Point defects in crystals that contain oxygen: maximum atomic spin moment and maximum gap near the Fermi level

13 point defects in crystals that contain oxygen were calculated with PW91 in SIESTA. The table gives their maximum atomic spin moment and maximum gap near the Fermi level. Before the calculations, each structure was relaxed using PBE.

```
crystal    crystal structure                                      defect  max. spin moment of an atom (μB)  max. gap near the Fermi level (eV)
MgZn3O4                 P3m1                  Au-doped, cell of 32 atoms                             0.371                                0.53
ZnSnO3                   R-3                                    12.5% Cu                             0.600                                0.57
TaNbO5                Pmn2_1                   N-doped, cell of 28 atoms                             0.599                                0.72
Li2TaNbO6                 R3                  Pd-doped, cell of 40 atoms                             0.719                                0.88
Ti2CdNiO6                 R3                  Bi-doped, cell of 40 atoms                             1.463                                1.09
ZnO                 wurtzite                Zn vacancy, cell of 35 atoms                             0.285                                1.09
MgZn4CdO6                 Cm  Zn vacancy (site 1 of 4), cell of 35 atoms                             0.311                                1.11
LuBi2ClO4             P4/mmm                                      25% Ti                             0.839                                1.32
Mg2Zn3O5                 R3m  Zn vacancy (site 2 of 3), cell of 29 atoms                             0.418                                1.54
SiGeO4                C222_1                                     6.25% N                             0.758                                2.51
CaV2O6                  C2/m           Ca interstitial, cell of 28 atoms                             0.516                                2.55
Mg2ZnO3                 Immm                Zn vacancy, cell of 29 atoms                             0.205                                3.17
Y2Si2O7                 C2/m                Si vacancy, cell of 32 atoms                             0.942                                3.83
```

The Si vacancy in Y2Si2O7 has the largest maximum gap near the Fermi level in the table, 3.83 eV, and Au-doped MgZn3O4 the smallest, 0.53 eV. In this set, maximum atomic spin moment shows no clear dependence on maximum gap near the Fermi level.